# Calculated densities of states near the Fermi level for crystals that contain silicon

For 16 crystals that contain silicon, the densities of states near the Fermi level were calculated at the PW91 level using VASP 6.6.1. The results are collected in the following table. Structural relaxation was carried out separately, with PBEsol, prior to these calculations. Note on the columns: the mean atomic mass is obtained from the formula, not from the calculations.

| crystal | DOS within 0.2 eV of the Fermi level (states/eV per atom) | mean atomic mass (u) |
|---|---|---|
| Si4C (Imma) | 0.133 | 25 |
| NiSi2 (fluorite) | 0.292 | 38 |
| TiNbSi4 (F222) | 0.257 | 42 |
| ZrTiSi2 (Pmn2_1) | 0.292 | 49 |
| ZrCo2Si2 (I4/mmm) | 0.503 | 53 |
| Ni2SiGe (Pmm2) | 0.310 | 55 |
| CoNi3Si2Ge2 (Pm) | 0.298 | 55 |
| CoNiSiGe (P2_1) | 0.444 | 55 |
| TiPdSi (P4/nmm) | 0.732 | 61 |
| Si5Sn3 (P3m1) | 0.069 | 62 |
| HfNi2Si2 (I4/mmm) | 0.515 | 70 |
| CoPd3Si2Ge2 (Pm) | 0.292 | 72 |
| Ta2WSi6 (C222) | 0.283 | 79 |
| WSi2 (I4/mmm) | 0.084 | 80 |
| NiPdPt2Si4 (Pm) | 0.261 | 83 |
| PtW2Si5 (P4/mmm) | 0.706 | 88 |

Within this set, the density of states near the Fermi level does not follow the mean atomic mass in any clear way. Compare TiPdSi and Si5Sn3. Their mean atomic masses are close (61 u and 62 u), while their densities of states near the Fermi level are not (0.732 states/eV per atom and 0.069 states/eV per atom).